The table below lists the mean nearest-neighbour distance and shear modulus of 15 crystals of space group Pm that contain selenium, calculated at the MACE-MPA-0 level with MACE.

| crystal | mean nearest-neighbour distance (Å) | shear modulus (GPa) |
|---|---|---|
| ZrHfTi2Se8 | 2.647 | 25.54 |
| Zn6TeSe3S2 | 2.429 | 25.00 |
| La8Te3Se3N4 | 2.645 | 24.13 |
| MgZn3Se4 | 2.500 | 21.71 |
| MgCdCu4Si2Se8 | 2.390 | 19.97 |
| MgZn3Te2Se2 | 2.558 | 19.79 |
| MgZnCdHgSe4 | 2.572 | 16.07 |
| Mg6Cd2Hg2TeSeS8 | 2.522 | 15.63 |
| Al4Te2SeS | 2.485 | 14.97 |
| Mn2ZnCdSe4 | 2.548 | 14.96 |
| Mg3Cd2Hg5TeSeS8 | 2.556 | 14.87 |
| MgCd5Se3S3 | 2.574 | 14.30 |
| TiTaTe2Se2 | 2.641 | 14.05 |
| Ga4Te2SeS | 2.486 | 13.75 |
| In4Te2SeS | 2.725 | 9.28 |

In this table there is no clear relationship between mean nearest-neighbour distance and shear modulus. A similar mean nearest-neighbour distance does not guarantee a similar shear modulus. La8Te3Se3N4 (2.645 Å) and TiTaTe2Se2 (2.641 Å) have shear moduli of 24.13 GPa and 14.05 GPa respectively.

These results say nothing about whether every crystal listed can be synthesised. Some are known only from calculation.